**Calculated minimum direct gaps for crystals of space group R-3m**

For 18 crystals of space group R-3m, the minimum direct gaps were computed at the WC level with GPAW. The values are given in the table. Prior to these calculations, the structures were relaxed with PBEsol. The mean atomic mass was not a result of the calculations but followed from the chemical formula.

| crystal | mean atomic mass (u) | minimum direct gap (eV) |
|---|---|---|
| SnPbTe2 | 145.28 | 0.294 |
| Ba2PI | 108.13 | 1.104 |
| Ba2AsCl | 96.26 | 0.964 |
| Ba2NCl | 81.03 | 0.898 |
| KBiS2 | 78.05 | 1.671 |
| Ca2PI | 59.51 | 1.768 |
| KInS2 | 54.51 | 2.115 |
| HfGeO4 | 52.52 | 2.058 |
| RbYO2 | 51.59 | 3.764 |
| HfTiO4 | 48.39 | 1.832 |
| KYS2 | 48.03 | 2.889 |
| KAsS2 | 44.53 | 1.716 |
| BaCdC2O6 | 36.98 | 2.796 |
| BaZnC2O6 | 32.27 | 3.126 |
| MgZnO2 | 30.42 | 2.921 |
| BaCaC2O6 | 29.74 | 4.269 |
| LiGaO2 | 27.17 | 4.166 |
| B | 10.81 | 1.682 |

The data showed a general tendency for the minimum direct gap to be smaller where the mean atomic mass was higher. The comparison of RbYO2 with B ran counter to this: a mean atomic mass of 51.59 u against 10.81 u came with a minimum direct gap of 3.764 eV against 1.682 eV, so the minimum direct gap of RbYO2 was larger. Grouping the crystals showed a mean minimum direct gap of 3.116 eV for the 8 that contain oxygen, against 1.510 eV for all others.